Table 1 lists the density, lattice parameter b, lattice parameter c and mean nearest-neighbour distance of 7 crystals of space group Pc. I calculated all values with GFN1-xTB in tblite 0.8.0.

```
crystal    density (g/cm³)  b (Å)  c (Å)  mean nearest-neighbour distance (Å)
AlGaInP3              3.65  8.034  6.978                                2.416
Ga3AlAs4              4.75  8.091  7.009                                2.456
ZrWS4                 5.77  6.223  6.245                                2.465
AlGaIn2P4             3.91  8.136  7.044                                2.432
In4As3P               5.37  8.558  7.405                                2.604
AlGaAsP               3.79  7.929  6.873                                2.404
Al4As3P               3.50  7.872  6.816                                2.389
```

The mean nearest-neighbour distance and the density broadly go together in this table. A larger mean nearest-neighbour distance usually comes with a higher density. An exception is AlGaInP3: its mean nearest-neighbour distance of 2.416 Å is larger than that of AlGaAsP (2.404 Å), but its density is lower, 3.65 g/cm³ compared with 3.79 g/cm³. The density ranges from 3.50 g/cm³ for Al4As3P to 5.77 g/cm³ for ZrWS4.